Let us work through a set of 10 crystals that contain silicon. Their Young's modulus, Debye temperature, Poisson's ratio and volume per atom were calculated with UPET at the PET-MAD-S 1.6 level and are listed below.

| crystal | Young's modulus (GPa) | elastic Debye temperature (K) | Poisson's ratio | volume per atom (Å³) |
|---|---|---|---|---|
| Si7Sn5 (Cm) | 89 | 323.20 | 0.2609 | 25.844 |
| AgSi4 (Fmmm) | 71 | 323.44 | 0.3716 | 17.861 |
| TiV2Si6 (C222) | 335 | 787.52 | 0.1523 | 12.829 |
| Mg8Si3Ge (Pm-3m) | 115 | 545.81 | 0.1799 | 21.210 |
| SiSn2Pb (P-4m2) | 51 | 187.92 | 0.3077 | 32.552 |
| HfTiWMoSi4 (Pmm2) | 175 | 379.58 | 0.3085 | 15.432 |
| Zr2Si3GeN8 (R3m) | 247 | 651.98 | 0.3135 | 10.401 |
| Cu2HgSiS4 (I-42m) | 75 | 289.28 | 0.3322 | 19.204 |
| HfW2MoSi5 (Cm) | 240 | 416.40 | 0.2950 | 14.560 |
| MgSiO3 (R-3) | 328 | 947.12 | 0.2284 | 8.761 |

The highest Debye temperature in the table belongs to MgSiO3 (947.12 K). The lowest belongs to SiSn2Pb (187.92 K). In most rows, the Debye temperature is higher when the Young's modulus is higher. This is a tendency rather than a strict rule. Compare Si7Sn5 and AgSi4. Si7Sn5 has the higher Young's modulus, 89 GPa against 71 GPa. But its Debye temperature, 323.20 K, is lower than the 323.44 K of AgSi4.